## Computed distance to the site's neighbours and density of states near the Fermi level for a set of point defects in crystals that contain zirconium

For 12 point defects in crystals that contain zirconium, the distance to the site's neighbours and density of states near the Fermi level were calculated with r2SCAN in VASP, and the table gathers the results.

| crystal | crystal structure | defect | mean distance to neighbours (Å) | DOS within 0.4 eV of the Fermi level (states/eV per atom) |
|---|---|---|---|---|
| ZrAg | R-3m | Sc-doped, cell of 32 atoms | 3.0668 | 0.92 |
| ZrCuSi2 | P4/nmm | 25% Hf | 2.8540 | 0.35 |
| Zr4MoC5 | R-3m | 20% Se | 2.8005 | 0.43 |
| Zr3HfN4 | Cmmm | 25% P | 2.5232 | 0.31 |
| ZrAlMoN3 | I4mm | 6.67% S | 2.4347 | 0.36 |
| Zr3HfCN3 | Pmmm | Mo-doped, cell of 32 atoms | 2.3371 | 0.26 |
| Zr3Ta2C5 | R-3m | 20% N | 2.3240 | 0.25 |
| Zr2Mo2SiC3 | P6_3mc | 25% Sc | 2.3211 | 0.38 |
| Zr3HfTiN5 | R3m | 20% C | 2.2832 | 0.31 |
| ZrHf3N4 | Pmmm | 25% C | 2.2683 | 0.27 |
| Zr2Hf5N7 | R-3m | 4.76% C | 2.2546 | 0.29 |
| ZrB2 | P6/mmm | O-doped, cell of 24 atoms | 2.0363 | 0.16 |

Across the table, distances to the site's neighbours run from 2.0363 Å for O-doped ZrB2 to 3.0668 Å for Sc-doped ZrAg. As a rule, though not without exceptions, the density of states near the Fermi level is higher where the distance to the site's neighbours is larger. One pair that goes against it is Zr3HfN4 with 25% P and Zr2Mo2SiC3 with 25% Sc. Although Zr3HfN4 with 25% P has the larger distance to the site's neighbours, 2.5232 Å compared with 2.3211 Å, its density of states near the Fermi level of 0.31 states/eV per atom is lower than the 0.38 states/eV per atom of Zr2Mo2SiC3 with 25% Sc. Mo-doped Zr3HfCN3 and Zr3HfTiN5 with 20% C likewise do not follow the rule. The distance to the site's neighbours of Mo-doped Zr3HfCN3 is 2.3371 Å and thus larger than that of Zr3HfTiN5 with 20% C at 2.2832 Å, whereas the density of states near the Fermi level of Mo-doped Zr3HfCN3, 0.26 states/eV per atom, is lower than that of Zr3HfTiN5 with 20% C, 0.31 states/eV per atom.